I have now computed density of states near the Fermi level and work function for 7 films that contain silicon with LDA, running Quantum ESPRESSO 7.5, and the results are collected in the following table. All structures were relaxed beforehand with PBE, and I kept them fixed for the calculations reported here.

| crystal | crystal structure | film | DOS within 0.2 eV of the Fermi level (states/eV per atom) | work function (eV) |
|---|---|---|---|---|
| Li3Si2B3C13(010) | – | 12 Å, Si at the surface | 0.0 | 4.048 |
| Si2C(010) | C2/m | 9.7 Å | 0.2 | 4.766 |
| NiSi(001) | P2_13 | 9.0 Å | 0.3 | 4.968 |
| NiIrSi2(100) | Pmn2_1 | 7.0 Å | 0.5 | 5.114 |
| TiPdSi2(100) | Pmn2_1 | 7.8 Å | 0.6 | 4.781 |
| LaCoSi(100) | – | 8 Å, Si at the surface | 0.6 | 3.261 |
| ZrTiSi4(010) | Amm2 | 5.4 Å | 0.8 | 4.614 |

In this table, the density of states near the Fermi level and the work function show no clear connection. ZrTiSi4(010) comes out with the highest density of states near the Fermi level in the table, 0.8 states/eV per atom, while the lowest density of states near the Fermi level, 0.0 states/eV per atom, belongs to Li3Si2B3C13(010).